**The density and elastic constant C44 of crystals of three elements from calculation**

The table that follows gives calculated values of density and elastic constant C44 for 10 crystals of three elements. All calculations were run in SevenNet 0.13.0 with SevenNet-0.

```
crystal            density (g/cm³)  C44 (GPa)
SnSiO4 (F-43m)               2.554       36.6
Sc4ZnPb (P-6m2)              5.537        8.4
Co2PtSi6 (P-3m1)             6.353       17.8
Ba4PbO5 (I4/mmm)             6.511       30.2
VMnFe4 (P6_3mc)              7.771       41.7
CrGa2Fe (P4/mmm)             8.026       61.2
Co2NiSn6 (P-3m1)             8.041       24.6
HfNbO4 (I4_1/amd)            8.589       45.8
Zn2GaPt (F-43m)             10.752       18.1
HfTaC (R3m)                 13.593       35.5
```

The highest elastic constant C44 in the table, 61.2 GPa, belongs to CrGa2Fe, whereas Sc4ZnPb has the lowest, 8.4 GPa. Across these crystals, elastic constant C44 and density appear to vary independently of one another. Despite an almost equal density, 8.026 g/cm³ for CrGa2Fe and 8.041 g/cm³ for Co2NiSn6, the two crystals show a distinctly different elastic constant C44: 61.2 GPa and 24.6 GPa, respectively.